## Crystals of space group I4/mmm: formation energy, minimum optical phonon frequency and mean nearest-neighbour distance

For 7 crystals of space group I4/mmm, we calculated formation energy, minimum optical phonon frequency and mean nearest-neighbour distance with PET-OMat-S, using UPET 0.3.1. The results are given in the following table.

| crystal | formation energy (eV/atom) | min. optical phonon at Γ (cm⁻¹) | mean nearest-neighbour distance (Å) |
|---|---|---|---|
| Al3Sb | 0.201 | -61.78 | 2.9001 |
| TaAl2Pt | -0.311 | 56.27 | 2.8213 |
| NbGe3 | 0.119 | -73.01 | 2.7577 |
| ZrAgGe | -0.470 | 75.90 | 2.7505 |
| CsTi2P2 | -0.824 | 39.49 | 2.7450 |
| Co6W | 0.085 | 88.33 | 2.4758 |
| Sc2InN3 | -1.189 | 130.82 | 2.2385 |

Among these crystals, Al3Sb has the highest formation energy (0.201 eV/atom), while Sc2InN3 has the lowest (-1.189 eV/atom). The formation energy and the mean nearest-neighbour distance tend to rise together: a higher formation energy usually comes with a larger mean nearest-neighbour distance. Not every pair follows the rule. For Co6W the formation energy is 0.085 eV/atom and for ZrAgGe it is -0.470 eV/atom, yet the mean nearest-neighbour distance of Co6W (2.4758 Å) is smaller than that of ZrAgGe (2.7505 Å). When reading the phonon table, treat each negative frequency as an imaginary one. A structure with an imaginary frequency is not stable in this form.